### Calculated values: band gaps of crystals that contain selenium

For 11 crystals that contain selenium, the band gaps were computed with MVS using VASP, and the results are given in the table. The crystal structures were relaxed beforehand with r2SCAN. Values of the mean atomic mass come from the chemical formula alone and are not outputs of the calculations.

| crystal | structure | band gap (eV) | mean atomic mass (u) |
|---|---|---|---|
| Pt2TeSe | P4/mmm | 0.0 | 149.18 |
| Hg3Se2S | P3m1 | 0.5 | 131.96 |
| Pt2SeS | P4/mmm | 0.0 | 125.30 |
| ZnBiAsSe | R3m | 0.6 | 107.06 |
| CdSe | zinc blende | 1.9 | 95.69 |
| AlHgAsSe | R3m | 1.7 | 95.37 |
| ZnInAsSe | R3m | 1.5 | 83.52 |
| Zn4Te2SeS | P3m1 | 1.7 | 78.47 |
| Zn3Se2S | P3m1 | 2.7 | 64.36 |
| Mg2TeSe | R-3m | 1.5 | 63.80 |
| ZnAlAsSe | R3m | 2.7 | 61.56 |

Across the table, the band gap is usually smaller where the mean atomic mass is higher. Against this tendency, the band gap of CdSe is larger than that of Mg2TeSe, 1.9 eV as opposed to 1.5 eV, even though CdSe has the higher mean atomic mass of the two (95.69 u as opposed to 63.80 u). The 5 crystals that contain zinc have a mean band gap of 1.8 eV, compared with 0.9 eV for the rest.